Calculated values (PBE+D4, CP2K) of the band gap, density and mean nearest-neighbour distance are listed for 8 crystals of four elements.

| crystal | structure | band gap (eV) | density (g/cm³) | mean nearest-neighbour distance (Å) |
|---|---|---|---|---|
| Ba4P2ClF | C2/m | 1.364 | 4.2 | 3.170 |
| KLaAl2As2 | Pm | 0.215 | 3.4 | 2.753 |
| CaCdPCl | P-6m2 | 0.381 | 3.4 | 2.660 |
| In4TeSeS2 | R3m | 0.203 | 5.2 | 2.658 |
| AlIn2Sb2As | Imm2 | 0.000 | 5.2 | 2.621 |
| Ga3InAs2P2 | Pm | 0.656 | 4.9 | 2.413 |
| AlGa4As3P2 | R3m | 0.825 | 4.5 | 2.395 |
| GaBSbN | P3m1 | 0.000 | 5.9 | 1.862 |

Range of the mean nearest-neighbour distance: from 1.862 Å for GaBSbN to 3.170 Å for Ba4P2ClF. The mean nearest-neighbour distance tends to be smaller where the density is higher. An exception: the density of In4TeSeS2 is higher than that of AlGa4As3P2 (5.2 g/cm³ against 4.5 g/cm³), but its mean nearest-neighbour distance is larger (2.658 Å against 2.395 Å).

The calculations say nothing about whether every one of these crystals can be made. Some have only been described on paper.